Distance to the site's neighbours and substitution energy of point defects in crystals that contain nitrogen, calculated values

The following table gives distance to the site's neighbours and substitution energy for 7 point defects in crystals that contain nitrogen. The values were obtained from PET-OMat-S+D3(BJ) calculations performed with UPET 0.3.1.

```json
[
  {"crystal": "MgSiN2", "crystal structure": "Pna2_1", "defect": "Cu-doped, cell of 32 atoms", "mean distance to neighbours (Å)": 2.09, "substitution energy (eV)": 3.72},
  {"crystal": "AlN", "crystal structure": "P6_3/mmc", "defect": "Ga-doped, cell of 32 atoms", "mean distance to neighbours (Å)": 2.02, "substitution energy (eV)": 2.37},
  {"crystal": "Si2N2O", "crystal structure": "Cmc2_1", "defect": "B-doped, cell of 30 atoms", "mean distance to neighbours (Å)": 1.56, "substitution energy (eV)": 2.04},
  {"crystal": "ZrZnN2", "crystal structure": "P3m1", "defect": "P-doped, cell of 36 atoms", "mean distance to neighbours (Å)": 2.47, "substitution energy (eV)": 1.30},
  {"crystal": "Si3N4", "crystal structure": "P6_3/m", "defect": "Al-doped, cell of 28 atoms", "mean distance to neighbours (Å)": 1.83, "substitution energy (eV)": 1.08},
  {"crystal": "GaN", "crystal structure": "zinc blende", "defect": "V-doped, cell of 32 atoms", "mean distance to neighbours (Å)": 1.95, "substitution energy (eV)": 0.63},
  {"crystal": "Zr4Ru2N", "crystal structure": "Fd-3m", "defect": "Hf-doped, cell of 28 atoms", "mean distance to neighbours (Å)": 2.67, "substitution energy (eV)": -0.23}
]
```

Comparing substitution energy with distance to the site's neighbours across the table reveals no clear trend. The distance to the site's neighbours ranges from 1.56 Å for B-doped Si2N2O to 2.67 Å for Hf-doped Zr4Ru2N.